### The densities of states near the Fermi level of crystals of space group P6_3/mmc from calculation

Listed in the table are the densities of states near the Fermi level of 11 crystals of space group P6_3/mmc, computed with PBE using the GPAW code. The structures themselves come from an earlier relaxation with PBEsol, not from the method used for the properties. The mean atomic mass, by contrast, is not a result of the calculations. It can be found from the formula.

```
crystal  mean atomic mass (u)  DOS within 0.2 eV of the Fermi level (states/eV per atom)
TiN                        31                                                       0.56
AgSiB                      49                                                       0.14
NiSiGe                     53                                                       0.78
Nb2AlC                     56                                                       0.40
ScZn3                      60                                                       0.47
Nb2GaC                     67                                                       0.42
Nb2InC                     78                                                       0.44
AuSiB                      79                                                       0.15
CaTaTe3                   121                                                       0.49
Pt2Sn3                    149                                                       0.33
Pt2Bi3                    203                                                       0.48
```

The density of states near the Fermi level and the mean atomic mass seem to vary independently in this set of crystals, with no clear pattern linking them.